For 14 crystals of two elements I computed the density of states near the Fermi level and Fermi velocity using WC as implemented in Quantum ESPRESSO 7.5. The values are collected below. The geometries come from an earlier relaxation with PBE.

| crystal | structure | DOS within 0.2 eV of the Fermi level (states/eV per atom) | mean Fermi velocity (×10⁵ m/s) |
|---|---|---|---|
| Fe3Pd | P-6m2 | 1.19 | 2.381 |
| Ni3Pt | Cu3Au type | 1.62 | 2.571 |
| FeCo3 | P-6m2 | 0.98 | 2.721 |
| NiPt | P4/mmm | 1.50 | 3.103 |
| NiPt | CsCl type | 1.71 | 3.163 |
| CoPd | WC type | 1.06 | 3.280 |
| NbAs | WC type | 0.21 | 3.298 |
| NbC | WC type | 0.83 | 3.632 |
| CoRh | WC type | 1.06 | 3.669 |
| ScAg2 | I4/mmm | 0.42 | 5.015 |
| BiSb | zinc blende | 0.50 | 5.291 |
| TiN | rock salt | 0.42 | 7.098 |
| WMo2 | Fmmm | 0.55 | 7.576 |
| NbN | rock salt | 0.45 | 8.704 |

Where the Fermi velocity is higher, the density of states near the Fermi level tends to be lower, with some exceptions. An exception I find is WMo2, whose Fermi velocity (7.576 ×10⁵ m/s) is higher than that of NbAs (3.298 ×10⁵ m/s) while its density of states near the Fermi level (0.55 states/eV per atom) is higher than that of NbAs (0.21 states/eV per atom). NbN has the highest Fermi velocity in the table, 8.704 ×10⁵ m/s, and Fe3Pd the lowest, 2.381 ×10⁵ m/s.